The table below covers 8 crystals of two elements. Its columns give the minimum direct gaps. None of these values was measured. They come from revPBE calculations in GPAW. We did not relax the structures with the same method. That step was done with rev-vdW-DF2. Mean atomic mass comes straight from the chemical formula, not from the calculations.

| crystal | structure | minimum direct gap (eV) | mean atomic mass (u) |
|---|---|---|---|
| MoTe2 | P6_3/mmc | 0.987 | 117 |
| WSe2 | R3m | 1.613 | 114 |
| GeSe | Pnma | 0.916 | 76 |
| GeS | Pnma | 1.195 | 52 |
| GaN | P6_3/mmc | 1.858 | 42 |
| AlN | P6_3/mmc | 2.711 | 20 |
| BN | Fmm2 | 4.561 | 12 |
| BN | P-6m2 | 4.487 | 12 |

The minimum direct gap and the mean atomic mass mostly move in opposite directions here. Where the minimum direct gap is larger, the mean atomic mass is usually lower. The tendency does not always hold. For MoTe2 the minimum direct gap is 0.987 eV, for GeSe it is 0.916 eV. The mean atomic mass of MoTe2 is 117 u, which is higher than the 76 u of GeSe. Of all crystals here, BN (Fmm2) has the largest minimum direct gap: 4.561 eV. GeSe has the smallest minimum direct gap: 0.916 eV.